# Results for crystals of space group P-43m: density, Debye temperature and estimated Vickers hardness

The table below lists the density, Debye temperature and estimated Vickers hardness of 10 crystals of space group P-43m. I calculated all values with SevenNet-0 in SevenNet.

```
crystal	density (g/cm³)	elastic Debye temperature (K)	estimated Vickers hardness (GPa)
Ga4Sb3P	5.11	196	2.42
SiGe7	4.81	227	2.71
GaIn3As4	5.26	214	3.03
Ga3InAs4	5.14	239	3.44
AlIn3P4	4.13	299	4.30
Al4AsP3	2.67	427	5.10
Ga3BP4	3.94	386	5.52
GaB3P4	3.47	487	6.32
Ge3C5	5.64	718	18.71
GeC7	4.82	1142	31.57
```

In this table GeC7 has the highest Debye temperature, 1142 K, and Ga4Sb3P the lowest, 196 K. Crystals with a higher Debye temperature mostly have a higher estimated Vickers hardness as well. The tendency does not hold for SiGe7 and GaIn3As4: although the Debye temperature of SiGe7 (227 K) is higher than that of GaIn3As4 (214 K), the estimated Vickers hardness of SiGe7 (2.71 GPa) is lower than that of GaIn3As4 (3.03 GPa). Of the crystals in the table, 3 contain germanium. Their mean Debye temperature is 696 K, against 321 K for the remaining ones.